Calculated values of distance to the site's neighbours, change in volume per atom and substitution energy are reported here for 9 point defects in crystals that contain aluminium. They were obtained with UPET at the PET-OMAD-S level.

| crystal | crystal structure | defect | mean distance to neighbours (Å) | change in volume (%) | substitution energy (eV) |
|---|---|---|---|---|---|
| GaAl3N4 | Pm | Zn-doped, cell of 32 atoms | 2.00 | 1.040 | 3.8 |
| Y2Sc2AlN5 | R3m | Sr-doped, cell of 30 atoms | 2.48 | 1.429 | 3.5 |
| GaAlN2 | P3m1 | Ge-doped, cell of 36 atoms | 1.88 | −0.225 | 0.8 |
| AlGa3P4 | Amm2 | N-doped, cell of 32 atoms | 2.05 | −3.337 | 0.7 |
| Al3In4Sb7 | Cm | Ge-doped, cell of 42 atoms | 2.60 | −0.785 | 0.6 |
| Al3Ni | Pmmm | Ge-doped, cell of 32 atoms | 2.74 | 0.278 | 0.3 |
| Ta3Al5 | P4/mmm | Ga-doped, cell of 32 atoms | 2.83 | −0.022 | 0.0 |
| Zn2Al5 | C2/m | Ga-doped, +1.5% biaxial strain in the (001) plane, cell of 35 atoms | 2.86 | 0.165 | −0.1 |
| Al5Sb2As3 | C2 | Te-doped, cell of 30 atoms | 2.72 | −0.067 | −0.4 |

In most cases, a crystal whose substitution energy is higher has a distance to the site's neighbours that is smaller. Ga-doped Ta3Al5 and Te-doped Al5Sb2As3 depart from this trend: Ga-doped Ta3Al5 has the higher substitution energy (0.0 eV against −0.4 eV), yet its distance to the site's neighbours is larger (2.83 Å against 2.72 Å).

Across the table, the substitution energy is highest for Zn-doped GaAl3N4 (3.8 eV) and lowest for Te-doped Al5Sb2As3 (−0.4 eV). The mean substitution energy is 2.7 eV for the 3 crystals that contain nitrogen and 0.2 eV for those that do not.